Films with (110) faces that contain selenium, calculated mean nearest-neighbour distance and surface energy

Using UPET with PET-MAD-S 1.6, we computed the mean nearest-neighbour distance and surface energy of 16 films with (110) faces that contain selenium. The table gives the values.

```
crystal         crystal structure    film  mean nearest-neighbour distance (Å)  surface energy (J/m²)
Pb5Te2Se3(110)               C2/m   8.3 Å                                2.919                  0.354
PbSe(110)               rock salt  13.1 Å                                2.882                  0.311
SnPb4Se5(110)              I4/mmm  12.1 Å                                2.811                  0.171
GaInSe2(110)               P4/mmm   8.5 Å                                2.803                  0.317
CdSn4Se5(110)                I4/m  13.2 Å                                2.727                  0.199
Sn4PbSe5(110)              I4/mmm   6.0 Å                                2.709                  0.119
Cd2SeS(110)                P4/mmm   5.5 Å                                2.677                  0.283
HgSe(110)             zinc blende   4.4 Å                                2.586                  0.181
SnSeS(110)                   Imma  10.8 Å                                2.570                  0.356
In2Se3(110)                  Imm2   3.9 Å                                2.521                  0.339
ZnSe2(110)                   Pa-3   6.7 Å                                2.430                  0.448
PdAsSe(110)                 P2_13   8.6 Å                                2.421                  0.792
InCuSe2(110)                I-42d   8.2 Å                                2.417                  0.417
PdSe2(110)                   Pa-3   6.6 Å                                2.396                  0.560
GaCuSe2(110)                I-42d   5.9 Å                                2.358                  0.422
GeSe2(110)                  I-42d  10.7 Å                                2.307                  0.484
```

On the whole, the surface energy tended to be lower where the mean nearest-neighbour distance was larger. Comparing Pb5Te2Se3(110) with HgSe(110) gave an exception. Pb5Te2Se3(110) had a larger mean nearest-neighbour distance, 2.919 Å against 2.586 Å, and still a surface energy that was higher, 0.354 J/m² against 0.181 J/m². Likewise, PbSe(110) had a larger mean nearest-neighbour distance than Sn4PbSe5(110), 2.882 Å as opposed to 2.709 Å, while the surface energy of PbSe(110) was higher than that of Sn4PbSe5(110), 0.311 J/m² as opposed to 0.119 J/m². Although their mean nearest-neighbour distances were close, 2.430 Å for ZnSe2(110) and 2.421 Å for PdAsSe(110), the surface energy differed clearly: 0.448 J/m² against 0.792 J/m². The 4 crystals that contain tin had a mean surface energy of 0.211 J/m², the others one of 0.409 J/m².